Change in volume per atom and distance to the site's neighbours in a set of point defects in crystals that contain calcium

Listed here are 19 point defects in crystals that contain calcium with their change in volume per atom and distance to the site's neighbours, calculated at the MACE-MPA-0 level using MACE.

```
crystal      crystal structure                                                             defect  change in volume (%)  mean distance to neighbours (Å)
CaIn2Si2                  P4mm                                                             25% La                   0.1                            3.256
CaHg                      Cmmm  Ga-doped, +1% biaxial strain in the (110) plane, cell of 32 atoms                  -0.3                            3.243
Sr3CaSe4                 Pm-3m                                         Ba-doped, cell of 32 atoms                   1.4                            3.201
CaLa2S4                  I-42d                                         Na-doped, cell of 28 atoms                   0.9                            3.076
CaZn2P2                  P-3m1                                         Se-doped, cell of 30 atoms                   1.0                            2.681
CaCuO2                  P4/mmm                                         Sr-doped, cell of 32 atoms                   1.5                            2.598
CaSi                      Cmcm                                                           6.25% Ga                   0.8                            2.547
Ca2Si                     Pnma                                         Co-doped, cell of 24 atoms                  -3.4                            2.528
CaMgC2N4                  C2/m                                         Na-doped, cell of 32 atoms                   1.0                            2.523
BaSrCa2Sb2O               I4mm                                          N-doped, cell of 35 atoms                   0.0                            2.466
CaF2                  fluorite                                                              5% Nb                  -0.3                            2.330
Ca2Ga2O5                  Ima2                                         Pb-doped, cell of 36 atoms                   5.8                            2.241
Ca2SnO4                   Pbam                                         Pb-doped, cell of 28 atoms                   1.6                            2.233
Ca2SiO4                 I4/mmm                                          S-doped, cell of 35 atoms                   6.7                            2.199
CaBi2O4                   Imma                                         Sb-doped, cell of 28 atoms                  -0.9                            2.188
CaZn3O4                   Amm2                                                            6.25% N                   0.3                            2.046
CaSb2O6                  P-31m                                                            2.08% N                   0.3                            2.023
CaTa2PbO6                I-42m                                                            8.33% N                  -0.4                            1.991
Ca4GeN4                 P2_1/c                                         Al-doped, cell of 36 atoms                   0.1                            1.939
```

S-doped Ca2SiO4 has the largest change in volume per atom in the table, at 6.7 %, while Co-doped Ca2Si has the smallest, at -3.4 %. In this table, the change in volume per atom and the distance to the site's neighbours show no clear relation to each other.